This page gives calculated Fermi velocity and density of states near the Fermi level for 10 crystals that contain gallium. The calculations were done in GPAW at the r2SCAN level. We relaxed the structures with PBEsol first and then ran the calculations on them. The mean atomic mass is simply derived from the formula, so it does not depend on the calculations.

| crystal | structure | mean Fermi velocity (×10⁵ m/s) | mean atomic mass (u) | DOS within 0.2 eV of the Fermi level (states/eV per atom) |
|---|---|---|---|---|
| TaGa3 | I4/mmm | 3.84 | 98 | 0.2 |
| HfGaPd2 | Heusler | 4.70 | 115 | 0.5 |
| GaBiAsP | Pmm2 | 5.39 | 96 | 0.2 |
| Ga2SbN | P3m1 | 5.71 | 69 | 0.4 |
| ScGaPd2 | Heusler | 6.66 | 82 | 0.5 |
| Ga2SbN | P-4m2 | 6.89 | 69 | 0.4 |
| GaAuAsP | Pmm2 | 7.32 | 93 | 0.3 |
| Li2GaIr | F-43m | 8.83 | 69 | 0.3 |
| Li2GaPd | F-43m | 9.11 | 48 | 0.3 |
| Li2GaAu | F-43m | 10.88 | 70 | 0.3 |

On the whole, the mean atomic mass and the Fermi velocity move in opposite directions: a higher mean atomic mass tends to come with a lower Fermi velocity. GaAuAsP and Ga2SbN (P3m1) do not follow this. The mean atomic mass of GaAuAsP is higher (93 u versus 69 u), but its Fermi velocity of 7.32 ×10⁵ m/s is higher than the 5.71 ×10⁵ m/s of Ga2SbN (P3m1). We see this again for Li2GaAu compared with Ga2SbN (P-4m2): the mean atomic mass is 70 u for Li2GaAu and 69 u for Ga2SbN (P-4m2), so Li2GaAu has the higher mean atomic mass, but the Fermi velocity of Li2GaAu is higher at 10.88 ×10⁵ m/s versus 6.89 ×10⁵ m/s. Ga2SbN (P-4m2) and Li2GaAu are a good example that a similar mean atomic mass does not mean a similar Fermi velocity: 69 u and 70 u, but 6.89 ×10⁵ m/s and 10.88 ×10⁵ m/s.